**Table of band gaps for crystals that contain yttrium**

Here we collect the band gaps of 10 crystals that contain yttrium. The values come from calculations with HSE06, run in VASP. These calculations start from structures relaxed beforehand with r2SCAN. The mean atomic mass is set by the formula of each crystal. The calculations do not affect it.

```
crystal,structure,mean atomic mass (u),band gap (eV)
YScSi2O7,C2,27,6.697
Y3Ta2Al3O14,C2,42,5.035
YNbO4,P2/c,41,4.908
YAgSe2,P3m1,89,2.665
YInN2,P3m1,58,2.255
YScAl2N4,P2/m,30,1.721
YN,P6_3/mmc,51,1.710
Y3Sc2InN6,P2/m,46,1.599
Y3Sc2GaN6,P2/m,43,1.427
Y3Sc2AlN6,P2/m,39,1.175
```

Knowing the mean atomic mass of a crystal here says little about its band gap. Crystals that contain oxygen number 3. On average their band gap is 5.547 eV, against 1.793 eV for the others.